## Calculated substitution energy, distance to the site's neighbours, change in volume per atom and maximum gap near the Fermi level for phosphorus-doped crystals

The following values of substitution energy, distance to the site's neighbours, change in volume per atom and maximum gap near the Fermi level were obtained by calculation for 12 phosphorus-doped crystals. All calculations used PBEsol as implemented in VASP.

```
crystal  crystal structure                                                               defect  substitution energy (eV)  mean distance to neighbours (Å)  change in volume (%)  max. gap near the Fermi level (eV)
MgO              rock salt                                            P-doped, cell of 32 atoms                       9.6                             2.34                  7.15                                 2.9
Mg7ZnO8               P2/m                                            P-doped, cell of 32 atoms                       9.3                             2.33                  6.72                                 1.4
Ga2InN3                 R3                                            P-doped, cell of 24 atoms                       0.9                             2.33                  4.83                                 0.8
Ga3AlN4               P3m1                                            P-doped, cell of 32 atoms                       3.2                             2.18                  4.29                                 1.2
MgTiO3                C2/m                                            P-doped, cell of 30 atoms                       7.1                             2.15                  3.65                                 1.5
In2CdO4             spinel                                            P-doped, cell of 28 atoms                       4.9                             2.51                  3.60                                 0.2
BN             zinc blende                                            P-doped, cell of 54 atoms                       7.0                             1.77                  3.40                                 3.4
Ta2O5                 Cmmm                                            P-doped, cell of 28 atoms                       7.3                             2.02                  2.36                                 0.7
BaNa2S2              P-3m1                                            P-doped, cell of 30 atoms                       3.4                             3.03                  0.90                                 2.2
ZnS                    R3m                                            P-doped, cell of 30 atoms                       2.4                             2.30                  0.41                                 1.8
ZnCdSe2             P6_3mc  P-doped, −1.5% biaxial strain in the (0001) plane, cell of 32 atoms                       1.7                             2.36                 -0.18                                 0.6
ZnTe           zinc blende                                            P-doped, cell of 32 atoms                       0.9                             2.31                 -2.54                                 1.3
```

Of all entries, P-doped BaNa2S2 has the largest distance to the site's neighbours (3.03 Å) and P-doped BN the smallest (1.77 Å). The distance to the site's neighbours does not follow the maximum gap near the Fermi level in any evident way here. Of the crystals listed, 3 contain nitrogen. Their mean distance to the site's neighbours is 2.09 Å, while that of the others is 2.37 Å. The defects are neutral, and their energies refer to atoms exchanged with the pure elements.